**Calculated transverse speed of sound and elastic constant C44 of crystals of space group P4/mmm that contain lead**

Listed below are 14 crystals of space group P4/mmm that contain lead with their transverse speed of sound and elastic constant C44. All values were calculated with PET-OMAD-S in UPET.

```
crystal      transverse speed of sound (km/s)  C44 (GPa)
LaAgPb5                                  0.80        6.3
PbBi                                     0.90       14.5
InAg6Pb                                  1.30       24.2
NaPb                                     1.34       15.0
Na2Li4HgPb                               1.42       14.6
Li2InPb                                  1.54       23.1
Li2GaPb                                  1.62       25.4
GaPt6Pb                                  1.65       60.3
Pb2SeS                                   1.71       11.2
Sn2Pb2TeSe3                              1.73        9.9
CdPbSe2                                  1.80       15.1
Li2AlPb                                  1.81       31.1
CaPbTe2                                  1.84       11.9
CaPbS2                                   2.42       19.3
```

The elastic constant C44 is highest for GaPt6Pb (60.3 GPa) and lowest for LaAgPb5 (6.3 GPa). No clear relation between the transverse speed of sound and the elastic constant C44 can be seen in this table. The transverse speed of sound is almost equal for Li2GaPb (1.62 km/s) and GaPt6Pb (1.65 km/s), whereas the elastic constant C44 differs clearly, at 25.4 GPa against 60.3 GPa.